Calculations with LDA in FLEUR MaX-R8.1 gave the minimum direct gaps listed here for 7 crystals that contain mercury. Geometries were taken from a prior relaxation with PBEsol. No calculation is needed for the mean atomic mass, which follows from the formula.

| crystal | structure | mean atomic mass (u) | minimum direct gap (eV) |
|---|---|---|---|
| SrHgO2 | R-3m | 80 | 2.799 |
| HgAl2Se4 | I-4 | 81 | 1.358 |
| Zn3HgS4 | P-4m2 | 66 | 0.980 |
| Mg2HgTe2Se | I-4m2 | 97 | 0.647 |
| ZnHgS2 | P3m1 | 83 | 0.265 |
| ZnHgS2 | R3m | 83 | 0.235 |
| MgHgTe2 | R3m | 120 | 0.157 |

A higher mean atomic mass is, as a rule, accompanied by a smaller minimum direct gap. The tendency does not hold for Mg2HgTe2Se and ZnHgS2 (R3m). Although the mean atomic mass of Mg2HgTe2Se, 97 u, is higher than that of ZnHgS2 (R3m), 83 u, its minimum direct gap of 0.647 eV is larger than the 0.235 eV of ZnHgS2 (R3m).

SrHgO2 has the largest minimum direct gap, 2.799 eV, while MgHgTe2 has the smallest, 0.157 eV. At nearly equal mean atomic mass, 80 u for SrHgO2 and 81 u for HgAl2Se4, the two crystals differ clearly in minimum direct gap, with 2.799 eV and 1.358 eV.